# Volume per atom and density of crystals of space group I4_1/amd

We look at 8 crystals of space group I4_1/amd. The table gives their volume per atom and density. The values were calculated in VASP with optB88-vdW. The mean atomic mass needs no calculation of the crystal. The formula is enough.

```
crystal  volume per atom (Å³)  mean atomic mass (u)  density (g/cm³)
TiNbN2                  10.36                    42            6.761
HfSiO4                  10.88                    45            6.882
TiO2                    11.58                    27            3.819
YPO4                    12.04                    31            4.225
LiAg                    16.15                    57            5.901
AlAg                    17.04                    67            6.571
TiAg                    17.26                    78            7.491
Sn                      28.49                   119            6.919
```

Of all the crystals, Sn has the largest volume per atom. It is 28.49 Å³. At the other end stands TiNbN2, with 10.36 Å³. Sort the crystals by mean atomic mass. The volume per atom then mostly grows as well. So a higher mean atomic mass tends to mean a larger volume per atom. TiNbN2 has a higher mean atomic mass than TiO2 (42 u against 27 u). Yet its volume per atom is smaller: 10.36 Å³ against 11.58 Å³. Likewise, HfSiO4 does not follow the trend when set beside YPO4. It has a higher mean atomic mass (45 u against 31 u). Yet its volume per atom is smaller (10.88 Å³ against 12.04 Å³). Split the table in two. The 3 crystals that contain oxygen have a mean volume per atom of 11.50 Å³. The rest have 17.86 Å³.